The table below lists minimum direct gap, ionisation energy and electron affinity for 9 films with (11-20) faces, all calculated with RPBE in VASP. Structures come from an earlier relaxation with PBEsol.

\begin{tabular}{lrrrrr}
\hline
crystal & crystal structure & film & minimum direct gap (eV) & ionisation energy (eV) & electron affinity (eV) \\
\hline
InN(11-20) & wurtzite & 8.8 Å & 0.52 & 5.154 & 4.70 \\
GaInSb2(11-20) & P3m1 & 6.7 Å & 0.98 & 4.786 & 4.25 \\
Ge3Sn(11-20) & R3m & 8.3 Å, H-capped & 0.99 & 4.407 & 3.57 \\
GaBAs2(11-20) & R3m & 7.4 Å & 1.05 & 4.901 & 4.26 \\
ZnHgSeS(11-20) & P3m1 & 10.1 Å & 1.18 & 5.401 & 4.22 \\
CuAgBr2(11-20) & R3m & 8.1 Å & 1.24 & 5.274 & 4.04 \\
Zn2SeS(11-20) & R3m & 5.8 Å & 2.34 & 5.691 & 3.44 \\
LiNbO3(11-20) & R3c & 10.3 Å & 3.13 & 6.789 & 3.66 \\
ScAlO3(11-20) & R3c & 7.6 Å & 3.82 & 6.392 & 2.57 \\
\hline
\end{tabular}

ScAlO3(11-20) comes out with the largest minimum direct gap, 3.82 eV. The smallest minimum direct gap belongs to InN(11-20), at 0.52 eV. Ionisation energy and minimum direct gap tend to go up together here: where the ionisation energy is higher, the minimum direct gap is mostly larger as well. InN(11-20) and Ge3Sn(11-20) don't fit this. The ionisation energy of InN(11-20) is higher (5.154 eV vs. 4.407 eV), but its minimum direct gap of 0.52 eV is smaller than the 0.99 eV of Ge3Sn(11-20).